## Minimum optical phonon frequency, minimum direct gap and formation energy of crystals that contain selenium

For 10 crystals that contain selenium, I computed the minimum optical phonon frequency, minimum direct gap and formation energy with SIESTA 5.4.2 at the optB88-vdW level, and the results are collected in the following table.

```
crystal    structure  min. optical phonon at Γ (cm⁻¹)  minimum direct gap (eV)  formation energy (eV/atom)
Ge2SeS          R-3m                          -110.74                    0.226                       -0.37
ZnCdSeS          R3m                            38.81                    0.569                       -0.72
Cd3Se2S        I-4m2                            37.63                    0.643                       -0.67
ScSbTeSe2        R3m                            51.05                    0.800                       -1.01
ScBiTeSe2        R3m                            44.52                    1.167                       -1.05
Ge2SeS        Pmn2_1                            28.22                    1.173                       -0.39
WMoSe4         P-6m2                            31.70                    1.205                       -0.62
ZrSeS           P3m1                           111.01                    1.213                       -1.68
HfSeS           P3m1                           102.52                    1.560                       -1.66
Mg3Se2S        I-4m2                            73.70                    2.832                       -1.49
```

The minimum optical phonon frequency is highest for ZrSeS and lowest for Ge2SeS (R-3m), with values of 111.01 cm⁻¹ and -110.74 cm⁻¹. As a tendency, the formation energy and the minimum optical phonon frequency run in opposite directions: the crystals whose formation energy is higher mostly have a minimum optical phonon frequency that is lower. Compared with ScBiTeSe2, ScSbTeSe2 has a higher formation energy, -1.01 eV/atom against -1.05 eV/atom. Its minimum optical phonon frequency, however, is higher: 51.05 cm⁻¹ for ScSbTeSe2 and 44.52 cm⁻¹ for ScBiTeSe2.

I list imaginary phonon frequencies in the table as negative numbers. Wherever one appears, the structure is not stable in this form.